Overview of the calculated ionisation energy, band gap and electron affinity of films with (110) faces

The ionisation energy, band gap and electron affinity reported here for 10 films with (110) faces are calculated values. They were obtained with GPAW, using r2SCAN+D3(BJ). Structural relaxation was carried out with PBEsol before the calculations reported here.

```
crystal        crystal structure                     film  ionisation energy (eV)  band gap (eV)  electron affinity (eV)
CsBr(110)              CsCl type                   12.0 Å                    5.47           4.78                   0.690
Li3Ag2I5(110)                  –  10 Å, Ag at the surface                    6.08           2.27                   3.807
Cd2SeS(110)                    –    9 Å, S at the surface                    6.10           1.81                   4.288
CuCl(110)            zinc blende                    5.6 Å                    5.46           1.75                   3.716
Cd2TeSe(110)                   –   9 Å, Te at the surface                    5.44           1.63                   3.810
GaCuSe2(110)               I-42d                    7.9 Å                    5.29           1.45                   3.847
GaP(110)                       –   10 Å, P at the surface                    5.60           1.22                   4.374
GaAgTe2(110)               I-42d                    6.7 Å                    5.48           1.05                   4.424
HgTe(110)            zinc blende                   11.5 Å                    5.02           0.72                   4.299
BP(110)              zinc blende                   11.2 Å                    5.74           0.48                   5.266
```

The band gaps and electron affinities in the table are broadly anticorrelated: crystals with a larger band gap mostly show a smaller electron affinity. One deviation from the trend is found when Cd2SeS(110) is compared with Cd2TeSe(110): with a larger band gap (1.81 eV against 1.63 eV), Cd2SeS(110) nevertheless has an electron affinity that is larger (4.288 eV against 3.810 eV).